The density, lattice parameter c and mean nearest-neighbour distance of crystals of space group C222 that contain silicon

Calculations with PET-MAD-S 1.6+D3(BJ) in UPET gave the density, lattice parameter c and mean nearest-neighbour distance of 6 crystals of space group C222 that contain silicon. These values are collected in the table. The column of mean atomic mass is not output of the calculations. It is taken from the formula.

| crystal | mean atomic mass (u) | density (g/cm³) | c (Å) | mean nearest-neighbour distance (Å) |
|---|---|---|---|---|
| W2MoSi6 | 70.24 | 8.942 | 6.56 | 2.5435 |
| Ti3Pt3SiGe2 | 100.24 | 9.772 | 5.89 | 2.5366 |
| HfSi2O6 | 36.74 | 3.643 | 5.96 | 1.6472 |
| Si2SnO6 | 30.10 | 3.112 | 5.86 | 1.6436 |
| TiSi2O6 | 22.23 | 2.383 | 5.79 | 1.6328 |
| Si2GeO6 | 24.98 | 2.873 | 5.64 | 1.6205 |

Where the mean nearest-neighbour distance is larger, the lattice parameter c is mostly larger too. Ti3Pt3SiGe2 and HfSi2O6 break the tendency. With 2.5366 Å, the mean nearest-neighbour distance of Ti3Pt3SiGe2 is larger than the 1.6472 Å of HfSi2O6. Its lattice parameter c, 5.89 Å, is smaller than the 5.96 Å of HfSi2O6.